### Crystals of four elements: calculated mean nearest-neighbour distance and effective hole mass

We calculated the mean nearest-neighbour distance and effective hole mass of 14 crystals of four elements with PBEsol in VASP 6.6.1, and the table collects the results.

| crystal | structure | mean nearest-neighbour distance (Å) | hole mass (mₑ) |
|---|---|---|---|
| CdPb3Te2Se2 | P2_1/m | 2.9857 | 0.2 |
| K6NbSbSe8 | R3 | 2.7582 | 1.3 |
| AlGa3InAs5 | Imm2 | 2.4762 | 0.1 |
| AlGa2InAs4 | Pm | 2.4698 | 0.1 |
| ZnCd3SeS3 | Pm | 2.4379 | 0.3 |
| NaLiTa2S6 | Amm2 | 2.3375 | 1.0 |
| Sc6GaInN8 | C2/m | 2.1869 | 0.3 |
| LaTaN2O | Fmmm | 2.1368 | 0.3 |
| ScAlIn2N4 | P3m1 | 2.0361 | 0.5 |
| Pb2CBr2O3 | P4/mbm | 2.0209 | 0.8 |
| LaLuAl2O6 | Fm-3m | 2.0127 | 0.8 |
| Lu2TaNbO8 | I-4m2 | 1.9068 | 1.5 |
| TaNb2PO10 | P4mm | 1.7774 | 1.5 |
| TaNbP2O10 | P4mm | 1.6142 | 1.9 |

The effective hole mass and the mean nearest-neighbour distance tend to move in opposite directions: a larger effective hole mass usually means a smaller mean nearest-neighbour distance. K6NbSbSe8 and LaTaN2O go against this tendency: K6NbSbSe8 has the larger effective hole mass (1.3 mₑ against 0.3 mₑ), yet its mean nearest-neighbour distance, 2.7582 Å, is larger than that of LaTaN2O, 2.1368 Å. The mean nearest-neighbour distance ranges from 1.6142 Å for TaNbP2O10 to 2.9857 Å for CdPb3Te2Se2.